**Computed defect formation energy, outward shift of the neighbours and maximum shift of a host atom for a set of point defects in crystals that contain tantalum**

For 11 point defects in crystals that contain tantalum, the defect formation energy, outward shift of the neighbours and maximum shift of a host atom were calculated with PBE, using VASP 6.6.1. The table collects the results.

| crystal | crystal structure | defect | defect formation energy (eV) | mean outward shift of neighbours (Å) | max. shift of a host atom (Å) |
|---|---|---|---|---|---|
| MgTaNbO6 | P4_2nm | Ta vacancy, cell of 35 atoms | 16.9 | 0.26 | 0.66 |
| TaNbO5 | Pm | Ta vacancy, cell of 27 atoms | 16.8 | 0.13 | 0.59 |
| KLiTa2O6 | Pmm2 | O vacancy (next to 2 Li and 2 Ta), cell of 29 atoms | 6.3 | 0.10 | 0.32 |
| ScTaSi2O8 | I-4m2 | O vacancy (site 2 of 2), cell of 35 atoms | 5.2 | -0.21 | 0.22 |
| TaN | WC type | N vacancy, cell of 35 atoms | 4.7 | 0.01 | 0.01 |
| ScTaO4 | I4_1md | Ta-on-Sc antisite, cell of 36 atoms | 4.0 | -0.08 | 0.11 |
| ZrTa2Si6 | C222 | Zr vacancy, cell of 35 atoms | 3.9 | -0.11 | 0.16 |
| TaRu3 | Cu3Au type | Ru vacancy, cell of 31 atoms | 2.4 | -0.02 | 0.03 |
| HfTa2C3 | P-3m1 | Ta-on-Hf antisite, cell of 24 atoms | 0.9 | -0.03 | 0.03 |
| ZrTa2C3 | Pmmm | C vacancy (site 1 of 4), cell of 23 atoms | 0.6 | 0.08 | 0.17 |
| TaNb2Ru9 | P4/mmm | Ta-on-Nb antisite, cell of 24 atoms | -0.2 | 0.00 | 0.01 |

The defect formation energy ranges from -0.2 eV for the Ta-on-Nb antisite in TaNb2Ru9 to 16.9 eV for the Ta vacancy in MgTaNbO6. The maximum shift of a host atom and the defect formation energy tend to rise together: a larger maximum shift of a host atom usually comes with a higher defect formation energy.

Compare the C vacancy in ZrTa2C3 with the N vacancy in TaN: a larger maximum shift of a host atom for the C vacancy in ZrTa2C3 (0.17 Å against 0.01 Å) comes with a lower defect formation energy (0.6 eV against 4.7 eV). The 5 crystals that contain oxygen have a mean defect formation energy of 9.8 eV, the others one of 2.0 eV.

The defects are neutral, and their energies refer to atoms exchanged with the pure elements.